We calculated the volume per atom and density of 13 crystals of space group P4/mmm that contain molybdenum with EAM in LAMMPS 22 Jul 2025. The table collects the results. The column of mean atomic mass comes from the formula, not from the calculations.

| crystal | volume per atom (Å³) | density (g/cm³) | mean atomic mass (u) |
|---|---|---|---|
| Ta3Mo | 17.303 | 15.3 | 159.70 |
| Ta5W4Mo | 16.760 | 17.2 | 173.61 |
| Ta3WMo2 | 16.735 | 15.2 | 153.10 |
| Ta4WMo5 | 16.535 | 13.9 | 138.74 |
| Ta5CoMo4 | 16.313 | 13.7 | 134.75 |
| TiTaMo6 | 16.039 | 10.4 | 100.56 |
| TaMo5 | 15.947 | 11.5 | 110.12 |
| W5Mo3 | 15.892 | 15.8 | 150.88 |
| WMo2 | 15.804 | 13.2 | 125.25 |
| WMo3 | 15.755 | 12.4 | 117.92 |
| WMo5 | 15.715 | 11.7 | 110.60 |
| CoMo3 | 14.885 | 9.7 | 86.70 |
| FeMo | 13.767 | 9.2 | 75.90 |

The volume per atom is largest for Ta3Mo (17.303 Å³) and smallest for FeMo (13.767 Å³). The crystals with a larger volume per atom mostly also have a higher mean atomic mass. Against this tendency, TiTaMo6 has a larger volume per atom than WMo2 (16.039 Å³ and 15.804 Å³) and still a lower mean atomic mass (100.56 u and 125.25 u). The 7 crystals that contain tantalum have a mean volume per atom of 16.519 Å³, the others one of 15.303 Å³.